### Calculated formation energies of crystals of space group Cm that contain carbon

For 11 crystals of space group Cm that contain carbon, the formation energies were calculated with PBE using GPAW. The results are tabulated below. The mean atomic mass in the table was not a calculated result but followed from the formula.

```
crystal     mean atomic mass (u)  formation energy (eV/atom)
GeSn3C6                    50.08                        0.76
Ge3Sn5C2                   83.55                        0.54
Si4Ge4SnC3                 46.47                        0.40
Si4SnC                     40.51                        0.38
Si6Ge2Sn3C                 56.83                        0.30
Si7Ge2Sn2C                 49.27                        0.26
Si5Ge2C3                   32.17                        0.17
Si9C                       26.48                        0.11
Ta3Ge3SnC                 111.43                        0.04
Ta4Nb4P3C5                 78.03                       -0.32
Zr2HfMoC4                  63.12                       -0.71
```

The formation energy was highest for GeSn3C6, with 0.76 eV/atom, and lowest for Zr2HfMoC4, with -0.71 eV/atom. No clear relation between the mean atomic mass and the formation energy appeared in this table. The mean formation energy was 0.38 eV/atom for the 7 crystals that contain tin and -0.19 eV/atom for all other entries.